The table lists mean nearest-neighbour distance and band gap for 7 crystals of space group P-43m, calculated at the AM05 level with VASP 6.6.1.

| crystal | mean nearest-neighbour distance (Å) | band gap (eV) |
|---|---|---|
| BeCu3O4 | 1.75 | 0.000 |
| Mg3Cu3As4 | 2.49 | 0.000 |
| Mg3Pd3As4 | 2.54 | 0.000 |
| SiGe7 | 2.44 | 0.176 |
| Ti4PdPt3Ge4 | 2.55 | 0.860 |
| Hf4PdPt3Ge4 | 2.63 | 0.929 |
| Zr4PdPt3Ge4 | 2.64 | 1.008 |

Zr4PdPt3Ge4 has the largest mean nearest-neighbour distance in the table (2.64 Å), and BeCu3O4 has the smallest mean nearest-neighbour distance (1.75 Å). Crystals with a larger mean nearest-neighbour distance mostly have a larger band gap as well, though not without exception. The tendency does not hold for Mg3Pd3As4 and SiGe7. With a larger mean nearest-neighbour distance (2.54 Å against 2.44 Å), Mg3Pd3As4 still has a smaller band gap (0.000 eV against 0.176 eV). The mean nearest-neighbour distance does not change in one direction through Ti4PdPt3Ge4 2.55 Å, Zr4PdPt3Ge4 2.64 Å, Hf4PdPt3Ge4 2.63 Å, although only a single element descends its group. With mean nearest-neighbour distances of 2.54 Å and 2.55 Å, Mg3Pd3As4 and Ti4PdPt3Ge4 are almost alike in mean nearest-neighbour distance, yet their band gaps differ clearly: 0.000 eV against 0.860 eV.